For 8 crystals of space group P4/mmm, the net spin moment per atom and mean nearest-neighbour distance were calculated with LDA, using SIESTA 5.4.2. The results are collected in the table that follows. The column for mean atomic mass stands apart from the others, since it is obtained from the formula alone.

| crystal | mean atomic mass (u) | net moment per atom (μB) | mean nearest-neighbour distance (Å) |
|---|---|---|---|
| Mn6AlSnC2 | 49.9 | 0.66 | 2.0419 |
| Mn6GaSnC2 | 54.2 | 0.67 | 2.0422 |
| NbFePb2O6 | 65.9 | 0.27 | 2.0776 |
| Mn6InSnC2 | 58.7 | 0.71 | 2.0697 |
| CoIr | 125.6 | 0.35 | 2.5415 |
| ScCrGa2 | 59.1 | 0.61 | 2.6431 |
| Mn2AuSi | 83.7 | 0.00 | 2.4856 |
| VMnZn6 | 62.3 | 0.19 | 2.5881 |

The net spin moment per atom ranges from 0.00 μB for Mn2AuSi to 0.71 μB for Mn6InSnC2. Crystals with a larger net spin moment per atom tend, on the whole, to have a lower mean atomic mass. The tendency does not hold everywhere. For Mn6InSnC2, the net spin moment per atom is 0.71 μB, above the 0.66 μB of Mn6AlSnC2, but the mean atomic mass of Mn6InSnC2, 58.7 u, is higher than that of Mn6AlSnC2, 49.9 u.